The following table summarises the lattice parameter a, density of states near the Fermi level and lattice parameter b of 9 crystals of space group Pm, each calculated with optB88-vdW as implemented in VASP.

```
crystal       a (Å)  DOS within 0.2 eV of the Fermi level (states/eV per atom)  b (Å)
Pd2PtIrGe4   5.7827                                                      0.324  3.680
Pd3PtSi2Ge2  5.7583                                                      0.260  3.616
PdPt3Si3Ge   5.7453                                                      0.264  3.628
NiPd2PtGe4   5.7353                                                      0.343  3.651
CoPd2PtGe4   5.7290                                                      0.357  3.578
Pd2PtRuGe4   5.6687                                                      0.329  3.673
NiPtSiGe     5.5044                                                      0.369  3.568
Ni4Si3Ge     5.2367                                                      0.307  3.407
Si3Ge2SnC2   4.9645                                                      0.275  3.165
```

The lattice parameter a is largest for Pd2PtIrGe4 (5.7827 Å) and smallest for Si3Ge2SnC2 (4.9645 Å). Looking down the table, one sees that the lattice parameter b mostly follows the lattice parameter a: crystals with a larger lattice parameter a usually have a larger lattice parameter b. The trend does not hold for Pd3PtSi2Ge2 and Pd2PtRuGe4. Although Pd3PtSi2Ge2 has the larger lattice parameter a of the two (5.7583 Å against 5.6687 Å), its lattice parameter b is smaller than that of Pd2PtRuGe4 (3.616 Å against 3.673 Å). The mean lattice parameter a is 5.7366 Å for the 6 crystals that contain palladium and 5.2352 Å for all other entries.